**Band gap, electron affinity and ionisation energy in films with (100) faces**

With r2SCAN in VASP, we calculate the band gap, electron affinity and ionisation energy of 11 films with (100) faces and list them below. The structures come from an earlier relaxation with PBEsol.

```
crystal,crystal structure,film,band gap (eV),electron affinity (eV),ionisation energy (eV)
SiO2(100),P4_12_12,7.6 Å,6.36,2.1,8.4
Hf2Ti2SO7(100),–,"8 Å, S at the surface",3.28,4.4,7.6
LaNbSi2O8(100),I-4m2,6.9 Å,2.89,4.6,7.5
TiSiO4(100),Pmn2_1,8.4 Å,2.63,3.9,6.5
Pb2SeS(100),P4/nmm,4.3 Å,1.92,3.1,5.0
Ga3In3SbAs5(100),–,"12 Å, Sb at the surface",1.33,3.8,5.1
Sc3Al2N5(100),C2/m,13.2 Å,1.23,2.9,4.1
GaInTe5(100),I-4,11.9 Å,1.20,4.4,5.6
Al5SbAs4(100),I-4m2,8.2 Å,1.01,4.2,5.2
In2PBr(100),Pmn2_1,8.3 Å,0.69,4.4,5.1
IrSbTe(100),Pca2_1,12.8 Å,0.32,4.6,4.9
```

The ionisation energy is highest for SiO2(100) and lowest for Sc3Al2N5(100): 8.4 eV against 4.1 eV. On the whole, the crystals with the higher ionisation energy also have the larger band gap. The tendency fails for GaInTe5(100) against Pb2SeS(100): the ionisation energy of GaInTe5(100) is higher (5.6 eV versus 5.0 eV), and still its band gap is smaller (1.20 eV versus 1.92 eV).